Table 1 gives calculated values of band gaps for 15 crystals that contain aluminium. The calculations used PBE+D3(BJ) and were run in GPAW. Before these calculations, all structures had been relaxed with PBEsol. The mean atomic mass is not a calculated result. It follows directly from the chemical formula.

\begin{tabular}{lrrr}
\hline
crystal & structure & band gap (eV) & mean atomic mass (u) \\
\hline
LiAlH4 & I4\_1/a & 3.83 & 6.3 \\
AlH3 & R-3c & 2.43 & 7.5 \\
AlNO4 & P3\_221 & 5.50 & 17.5 \\
AlPO4 & P3\_221 & 5.80 & 20.3 \\
Al2O3 & Pbcn & 5.60 & 20.4 \\
Al2O3 & R-3 & 5.93 & 20.4 \\
Al2O3 & R3m & 4.20 & 20.4 \\
Al3GaO6 & Pm & 3.39 & 24.7 \\
GaAlN2 & P2/m & 1.81 & 31.2 \\
AlGaPN & Pmm2 & 0.00 & 35.4 \\
AlGa2InO6 & Cm & 2.39 & 37.7 \\
AlGa5As3N3 & Pm & 0.00 & 53.5 \\
AlGaSbAs & R3m & 0.44 & 73.3 \\
Al4InSb5 & Cm & 0.85 & 83.2 \\
AlIn3Bi2Sb2 & Cm & 0.00 & 129.1 \\
\hline
\end{tabular}

Averaged over the 7 crystals that contain oxygen, the band gap is 4.69 eV. For the rest of the table the mean is 1.17 eV. In most cases, a higher mean atomic mass goes with a smaller band gap. A counterexample is found in Al2O3 (R-3) and LiAlH4. With 20.4 u against 6.3 u, Al2O3 (R-3) has the higher mean atomic mass. With 5.93 eV against 3.83 eV, its band gap is still larger than that of LiAlH4. Another exception involves Al2O3 (Pbcn) and AlH3. Here Al2O3 (Pbcn) has a higher mean atomic mass, 20.4 u versus 7.5 u. Its band gap of 5.60 eV is still larger than the 2.43 eV of AlH3.